Below are the change in volume per atom and density of states near the Fermi level of 20 point defects in crystals that contain carbon. All values come from calculations with PBE in the unnamed code.

\begin{tabular}{lrrrr}
\hline
crystal & crystal structure & defect & change in volume (\%) & DOS within 0.4 eV of the Fermi level (states/eV per atom) \\
\hline
NbSi6C7 & R3m & 16.7\% P & -1.4 & 0.2 \\
TaMoCN & P3m1 & W-doped, cell of 32 atoms & -0.6 & 0.3 \\
Nb2AlC & P6\_3/mmc & Mo-doped, cell of 32 atoms & -0.6 & 0.4 \\
In2CO & R3m & N-doped, cell of 28 atoms & -0.5 & 0.2 \\
Zr2CN & P4/mmm & 8.33\% Hf & -0.3 & 0.3 \\
GePb3C2 & P3m1 & 12.5\% B & -0.2 & 0.2 \\
Si2GeC & Pmm2 & P-doped, cell of 32 atoms & -0.2 & 0.1 \\
Si2GeSnC2 & P3m1 & 11.1\% Ga & 0.0 & 0.1 \\
Ti3WCN & Imm2 & 20\% Mo & 0.0 & 0.5 \\
TaMoC2 & P-6m2 & 11.1\% Nb & 0.0 & 0.5 \\
Ta2CN & P3m1 & 25\% O, −3\% biaxial strain in the (0001) plane & 0.9 & 0.5 \\
Zr2Ta5C7 & R-3m & F-doped, cell of 42 atoms & 1.4 & 0.3 \\
Hf6C5 & C2/m & 6.67\% Cl & 2.0 & 0.3 \\
HfNbAlC & P-6m2 & 25\% Zr & 2.4 & 0.3 \\
Zr4HfC2N3 & R3m & Cl-doped, cell of 30 atoms & 3.1 & 0.3 \\
ZrHfCN & R3m & Pb-doped, cell of 28 atoms & 3.1 & 0.2 \\
WSiC2 & P6\_3mc & Bi-doped, cell of 32 atoms & 3.7 & 0.4 \\
TaNbCN & Pmm2 & Ge-doped, cell of 32 atoms & 3.8 & 0.5 \\
Si3Ge4Sn2C & Imm2 & 12.5\% Bi & 4.0 & 0.2 \\
Si13C3 & Pm & 3.85\% Sb & 4.1 & 0.2 \\
\hline
\end{tabular}

At 4.1 %, the change in volume per atom of Si13C3 with 3.85% Sb is the largest in the set. That of NbSi6C7 with 16.7% P, -1.4 %, is the smallest. No clear link between the change in volume per atom and the density of states near the Fermi level appears among these crystals.